This page collects calculated values of density, mean nearest-neighbour distance and band gap for 14 crystals that contain selenium. All calculations were carried out in the unnamed plane-wave code with r2SCAN+D4.

```
crystal,structure,density (g/cm³),mean nearest-neighbour distance (Å),band gap (eV)
LiH3Se3C,Pna2_1,2.53,1.60,2.24
Mg2SeS,I-42d,2.74,2.48,3.68
AgBiSeS,P2/m,7.63,2.80,0.57
AlSe,C2/m,3.30,2.45,1.57
AlGaTeSe,P3m1,4.51,2.52,1.19
Zn5CdSe6,P3m1,5.39,2.46,1.50
ZnCd3Se4,I-42m,6.13,2.61,1.26
InSe,R3m,5.39,2.65,0.85
Ga3Tl3TeSe5,Cm,6.44,2.51,0.53
Al2GaTl3TeSe5,Cm,6.01,2.51,1.02
Mg5ZnSe6,R3,3.60,2.52,3.08
Bi4SeS5,Pm,6.64,2.78,0.96
Cu8Se3O,F-43m,5.22,2.07,1.49
AgBiSe2,R-3m,8.05,2.88,0.51
```

In general, the density falls as the band gap rises, though not in every case. A case that does not fit is the comparison of Zn5CdSe6 (band gap 1.50 eV, density 5.39 g/cm³) with AlGaTeSe (band gap 1.19 eV, density 4.51 g/cm³), where the larger band gap is accompanied by a higher density. The density is highest for AgBiSe2 and lowest for LiH3Se3C, with values of 8.05 g/cm³ and 2.53 g/cm³ respectively. Of the crystals in the table, 3 contain bismuth. Their mean density is 7.44 g/cm³, while that of the rest is 4.66 g/cm³.